Calculations with PBE in VASP 6.6.1 give the substitution energy, maximum atomic spin moment and maximum gap near the Fermi level of the 7 point defects in crystals that contain hafnium listed in the table below.

```
crystal	crystal structure	defect	substitution energy (eV)	max. spin moment of an atom (μB)	max. gap near the Fermi level (eV)
HfAl2CdO6	P-3m1	Ag-doped, cell of 40 atoms	2.861	0.43	0.8
HfSiC2	P3m1	N-doped, cell of 32 atoms	-2.386	0.09	0.8
HfSiO4	I4_1/amd	N-doped, cell of 36 atoms	5.250	0.52	3.8
Cs2HfCl6	Fm-3m	Se-doped, cell of 36 atoms	3.061	0.48	2.8
ZrHf3O8	P-4m2	V-doped, cell of 24 atoms	4.372	0.98	1.8
SrHfO3	I4/mcm	Bi-doped, cell of 40 atoms	6.278	0.41	2.9
Hf2SiGeO8	I-4	In-doped, cell of 24 atoms	8.065	0.08	3.7
```

On the whole, the substitution energy is higher where the maximum gap near the Fermi level is larger. This is a tendency, not a strict law. The tendency does not hold for N-doped HfSiO4 and Bi-doped SrHfO3. Here the crystal with the larger maximum gap near the Fermi level, N-doped HfSiO4 (3.8 eV against 2.9 eV), has the lower substitution energy: 5.250 eV against 6.278 eV.

Each defect is taken as neutral, and its energy is given for exchange of atoms with the pure elements.